The work function and density of states near the Fermi level of films that contain nitrogen from calculation

Collected below are the work function and density of states near the Fermi level of 14 films that contain nitrogen, obtained from r2SCAN calculations carried out with VASP. The structures used here are those obtained from a preceding relaxation with PBEsol.

| crystal | crystal structure | film | work function (eV) | DOS within 0.2 eV of the Fermi level (states/eV per atom) |
|---|---|---|---|---|
| Ti2CN(010) | Pmmn | 8.5 Å | 3.38 | 0.198 |
| ThN(001) | – | 13 Å, Th at the surface | 1.81 | 0.422 |
| TiN(001) | rock salt | 8.4 Å | 2.61 | 0.532 |
| TaVN2(100) | Imm2 | 5.7 Å | 4.38 | 0.736 |
| ZrNbCN(110) | P4/mmm | 4.5 Å | 2.67 | 0.416 |
| Ta3NbN4(100) | Imm2 | 7.3 Å | 4.48 | 0.456 |
| MoN(11-20) | WC type | 4.3 Å | 4.06 | 0.695 |
| TaNb3N4(11-20) | P-6m2 | 7.4 Å | 3.99 | 0.362 |
| Al2PN(11-20) | R-3m | 4.7 Å | 4.82 | 0.258 |
| ZrHfN2(10-10) | R-3m | 4.6 Å | 3.83 | 0.291 |
| Hf3C2N(001) | I4/mmm | 20.6 Å | 3.23 | 0.162 |
| HfN(001) | rock salt | 13.5 Å | 2.11 | 0.266 |
| WN(11-20) | WC type | 8.5 Å | 4.54 | 0.460 |
| Nb2CN(001) | Pmmn | 6.3 Å | 3.24 | 0.470 |

Ordering the crystals by work function does not bring any clear order into their values of density of states near the Fermi level. The 3 crystals that contain tantalum have a mean work function of 4.28 eV, compared with 3.30 eV for the rest. Of the crystals listed, Al2PN(11-20) has the largest work function, at 4.82 eV, and ThN(001) the smallest, at 1.81 eV. Between MoN(11-20) and TaNb3N4(11-20), the work function hardly differs (4.06 eV compared with 3.99 eV), while the density of states near the Fermi level differs markedly (0.695 states/eV per atom compared with 0.362 states/eV per atom).